# Crystals that contain rhenium: density and mean nearest-neighbour distance

The table lists the density and mean nearest-neighbour distance of 10 crystals that contain rhenium, calculated with rev-vdW-DF2 in VASP 6.6.1.

| crystal | structure | density (g/cm³) | mean nearest-neighbour distance (Å) |
|---|---|---|---|
| Re2Se4Cl5 | P1 | 4.86 | 2.266 |
| ReSnS4 | Pmma | 5.93 | 2.329 |
| TaV2ReS8 | P2/m | 5.64 | 2.375 |
| LiAuReCl6 | R3 | 4.96 | 2.397 |
| AgAuReCl6 | R3 | 5.68 | 2.401 |
| TiReSe2S2 | P3m1 | 6.45 | 2.452 |
| Re4Te5SeS2 | Pm | 9.39 | 2.531 |
| ReWMo2Se8 | Pmm2 | 8.09 | 2.532 |
| TiReTe4 | P-3m1 | 7.81 | 2.742 |
| ReSnTe4 | P-6m2 | 7.96 | 2.905 |

ReSnTe4 has the largest mean nearest-neighbour distance (2.905 Å), while Re2Se4Cl5 has the smallest mean nearest-neighbour distance (2.266 Å). The mean nearest-neighbour distance and the density broadly move together: crystals with a larger mean nearest-neighbour distance generally have a higher density. For LiAuReCl6 and ReSnS4 the order is different: LiAuReCl6 has the larger mean nearest-neighbour distance (2.397 Å versus 2.329 Å), while its density (4.96 g/cm³) is lower than that of ReSnS4 (5.93 g/cm³).